# Surface energy, work function and density of states near the Fermi level for a set of films with (110) faces that contain palladium

The table below lists the surface energy, work function and density of states near the Fermi level of 9 films with (110) faces that contain palladium, all of which were calculated with r2SCAN in VASP 6.6.1.

| crystal | crystal structure | film | surface energy (J/m²) | work function (eV) | DOS within 0.2 eV of the Fermi level (states/eV per atom) |
|---|---|---|---|---|---|
| PdPt2(110) | I4/mmm | 7.8 Å | 1.93 | 5.465 | 1.7 |
| PdPt(110) | P4/mmm | 5.8 Å | 1.92 | 5.352 | 1.8 |
| Pd8Mo(110) | I4/mmm | 11.6 Å | 1.59 | 4.811 | 0.9 |
| NiPdSi2(110) | Pmm2 | 9.1 Å | 0.84 | 4.775 | 0.2 |
| AlPd(110) | P2_13 | 13.7 Å | 1.85 | 4.617 | 0.3 |
| ScInPdPt(110) | F-43m | 6.9 Å | 1.23 | 4.196 | 0.5 |
| LiPd2Sn(110) | Heusler | 6.6 Å | 0.98 | 4.129 | 0.4 |
| LiPd2Ge(110) | Heusler | 4.2 Å | 0.89 | 4.022 | 0.4 |
| LiMgPdSn(110) | F-43m | 9.1 Å | 0.89 | 3.614 | 0.3 |

Looking across the table, the density of states near the Fermi level and the surface energy mostly move together, so that a higher density of states near the Fermi level usually comes with a higher surface energy. The comparison between ScInPdPt(110) and AlPd(110) runs the other way. Although the density of states near the Fermi level of ScInPdPt(110) is higher, at 0.5 states/eV per atom against 0.3 states/eV per atom, its surface energy is lower, at 1.23 J/m² against 1.85 J/m².